Table of formation energy, minimum optical phonon frequency and mean nearest-neighbour distance for crystals of space group R3m

Below are the formation energy, minimum optical phonon frequency and mean nearest-neighbour distance of 9 crystals of space group R3m, all calculated with PET-MAD-S 1.6 in UPET.

```
crystal	formation energy (eV/atom)	min. optical phonon at Γ (cm⁻¹)	mean nearest-neighbour distance (Å)
InCuAg2Au	0.0768	43.31	2.778
Ga3Pt2Sn	-0.5812	41.68	2.578
Al2In3Sb4N	0.0619	-210.05	2.561
Mg5SeS4	-1.6306	44.81	2.462
Si3Sn	0.1422	79.57	2.418
Hf5Ge2SnC2	-0.0802	-47.46	2.375
NaAsNCl	-0.3922	98.45	2.370
GaInSbN	0.0180	64.27	2.184
InBN2	0.0471	161.53	1.704
```

Of all the crystals here, InCuAg2Au has the largest mean nearest-neighbour distance (2.778 Å) and InBN2 the smallest (1.704 Å). There is a tendency for a larger mean nearest-neighbour distance to come with a lower minimum optical phonon frequency. InCuAg2Au doesn't follow this. Its mean nearest-neighbour distance is larger than that of Al2In3Sb4N (2.778 Å against 2.561 Å), yet its minimum optical phonon frequency, 43.31 cm⁻¹, is higher than the -210.05 cm⁻¹ of Al2In3Sb4N. Ga3Pt2Sn and Al2In3Sb4N have nearly the same mean nearest-neighbour distance (2.578 Å and 2.561 Å), but clearly different values of the minimum optical phonon frequency: 41.68 cm⁻¹ against -210.05 cm⁻¹. In the phonon table, a negative frequency stands for an imaginary one. This means the structure is not stable in this form.